Below are the band gap, electron affinity, surface energy and ionisation energy of 11 films that contain sodium. All values were calculated with PBEsol, using GPAW 26.7.0.

| crystal | crystal structure | film | band gap (eV) | electron affinity (eV) | surface energy (J/m²) | ionisation energy (eV) |
|---|---|---|---|---|---|---|
| KNa2Cl3(010) | Immm | 11.8 Å | 4.96 | 1.47 | 0.1 | 6.4 |
| Na2PtH6(110) | Fm-3m | 5.1 Å | 4.02 | 2.02 | 0.3 | 6.0 |
| NaHS(010) | P2_1/m | 9.0 Å | 3.13 | 2.31 | 0.3 | 5.4 |
| Na2S(001) | Pnma | 4.2 Å | 1.68 | 1.37 | 0.3 | 3.1 |
| Na2MgCl4(100) | Pbam | 13.7 Å | 4.00 | 2.75 | 0.3 | 6.8 |
| NaNO2(010) | Imm2 | 13.6 Å | 1.94 | 4.25 | 0.3 | 6.2 |
| NaCl(110) | rock salt | 9.9 Å | 4.32 | 1.87 | 0.4 | 6.2 |
| NaZnSb(100) | P4/nmm | 4.4 Å | 0.40 | 2.96 | 0.4 | 3.4 |
| NaInTe2(101) | I4/mcm | 10.8 Å | 0.90 | 4.05 | 0.4 | 4.9 |
| NaBiS2(11-20) | R-3m | 6.0 Å | 0.47 | 4.03 | 0.7 | 4.5 |
| Na2TaNbO6(11-20) | R-3 | 11.0 Å | 2.76 | 3.77 | 1.0 | 6.5 |

Crystals with a larger band gap mostly have a higher ionisation energy as well. An exception: Na2PtH6(110), with a larger band gap than Na2TaNbO6(11-20) (4.02 eV against 2.76 eV), has an ionisation energy of 6.0 eV, which is lower than the 6.5 eV of Na2TaNbO6(11-20).